For 11 crystals of four elements, the minimum optical phonon frequencies were calculated with MACE-MPA-0 using MACE, and the table gives the results. The mean atomic mass comes from the chemical formula, not from the calculations.

```
crystal	structure	min. optical phonon at Γ (cm⁻¹)	mean atomic mass (u)
K3LiCr2O8	P-3m1	-43.3	25.44
MgPb2Se2S	Immm	-149.4	104.78
MgTa2SiO8	P2	113.1	45.19
AlGa2PN2	P3m1	57.8	37.57
HfTiCo4Ge4	Cmmm	53.7	75.26
HfRuSn2O6	Fm-3m	-156.8	61.30
BaSc2TiO6	R32	-315.4	37.11
TaBiAs2O10	Pm	-101.1	49.98
KAgIBr	R3m	22.7	88.44
Ba2Li2Mg2O5	P-3m1	65.4	37.92
CoPd6PtSi8	Pm	63.7	69.83
```

In this table, the minimum optical phonon frequency and the mean atomic mass show no clear relation. Of all entries, MgTa2SiO8 reaches the highest minimum optical phonon frequency (113.1 cm⁻¹) and BaSc2TiO6 the lowest (-315.4 cm⁻¹).

In the phonon frequency table, a negative entry stands for an imaginary frequency, which means the structure is not stable as given.